Lattice parameter a and Fermi velocity across a set of crystals with the half-Heusler structure that contain silicon

The table summarizes LDA results from GPAW for the lattice parameter a and Fermi velocity of 9 crystals with the half-Heusler structure that contain silicon. The mean atomic mass in the table requires no calculation, since it follows from the formula.

```
crystal  a (Å)  mean atomic mass (u)  mean Fermi velocity (×10⁵ m/s)
PtSiGe   5.827                    99                             8.8
PdPtSi   5.631                   110                             6.3
CoPtSi   5.417                    94                             5.7
NiIrSi   5.449                    93                             3.8
RuMoSi   5.715                    75                             3.8
NbNiSi   5.568                    60                             3.2
CoWSi    5.466                    90                             2.3
VNiSi    5.375                    46                             1.5
TiCoSi   5.468                    45                             1.5
```

Taken as a group, the 3 crystals that contain platinum show a mean Fermi velocity of 6.9 ×10⁵ m/s. For the remaining crystals the mean is 2.7 ×10⁵ m/s. Looking down the table, the crystals with a higher Fermi velocity mostly show a higher mean atomic mass as well. Still, there are departures from the trend, such as PtSiGe and PdPtSi. Here PtSiGe has the higher Fermi velocity, at 8.8 ×10⁵ m/s against 6.3 ×10⁵ m/s, while its mean atomic mass is lower, at 99 u against 110 u.